**Calculated volume per atom and Fermi velocity, crystals that contain molybdenum**

Calculated values of volume per atom and Fermi velocity for 9 crystals that contain molybdenum are given below. All runs used revPBE in GPAW.

| crystal | volume per atom (Å³) | mean Fermi velocity (×10⁵ m/s) |
|---|---|---|
| TiTaMo2 (P4/mmm) | 16.621 | 4.30 |
| NbMo2 (P-3m1) | 16.573 | 7.21 |
| NiMoSi (half-Heusler) | 14.872 | 1.88 |
| AlRu2Mo (Heusler) | 14.451 | 2.32 |
| TaMoN (P3m1) | 13.137 | 5.25 |
| TiMoC (P3m1) | 12.784 | 1.97 |
| AlFe2Mo (Heusler) | 12.718 | 1.76 |
| ZrMoC2 (P4/mmm) | 11.662 | 6.08 |
| ZrMoN2 (P-6m2) | 11.088 | 2.47 |

No clear relation between the Fermi velocity and the volume per atom was seen in this table. Of the crystals in the table, TiTaMo2 had the largest volume per atom (16.621 Å³) and ZrMoN2 the smallest volume per atom (11.088 Å³).